In the table I have put together the ionisation energy, minimum direct gap and electron affinity of 9 films with (010) faces that contain oxygen. I calculated every value myself in VASP 6.6.1 at the r2SCAN+rVV10 level. The crystal structures used here had already been relaxed with PBEsol.

| crystal | crystal structure | film | ionisation energy (eV) | minimum direct gap (eV) | electron affinity (eV) |
|---|---|---|---|---|---|
| V2SeO4(010) | – | 12 Å, Se at the surface | 6.405 | 1.227 | 5.47 |
| V2SO4(010) | – | 12 Å, S at the surface | 6.961 | 1.488 | 5.67 |
| V2O5(010) | – | 12 Å, O at the surface | 6.955 | 1.928 | 5.45 |
| Ta2O5(010) | Cmmm | 19.5 Å | 5.878 | 2.355 | 4.56 |
| Li2AlGaO4(010) | C2/m | 4.3 Å | 5.602 | 2.501 | 3.10 |
| SiGeO4(010) | Cmmm | 9.2 Å | 7.889 | 2.604 | 5.32 |
| Na2LiN3O6(010) | Imm2 | 15.4 Å | 5.337 | 2.696 | 2.78 |
| ZrHfO4(010) | P2_1/m | 7.1 Å | 6.114 | 4.071 | 2.11 |
| ScTaO4(010) | P2/c | 11.4 Å | 7.350 | 4.506 | 2.88 |

Of all the crystals in the table, ScTaO4(010) has the largest minimum direct gap (4.506 eV) and V2SeO4(010) the smallest (1.227 eV). The minimum direct gap and the electron affinity mostly move in opposite directions: when the minimum direct gap is larger, the electron affinity is usually smaller. An example that breaks the pattern is V2SO4(010) compared with V2SeO4(010). Its minimum direct gap (1.488 eV) is larger than that of V2SeO4(010) (1.227 eV), and still its electron affinity (5.67 eV) is larger than the 5.47 eV of V2SeO4(010). For the 3 crystals that contain vanadium, I got a mean minimum direct gap of 1.548 eV, compared with 3.122 eV for all other crystals in the table.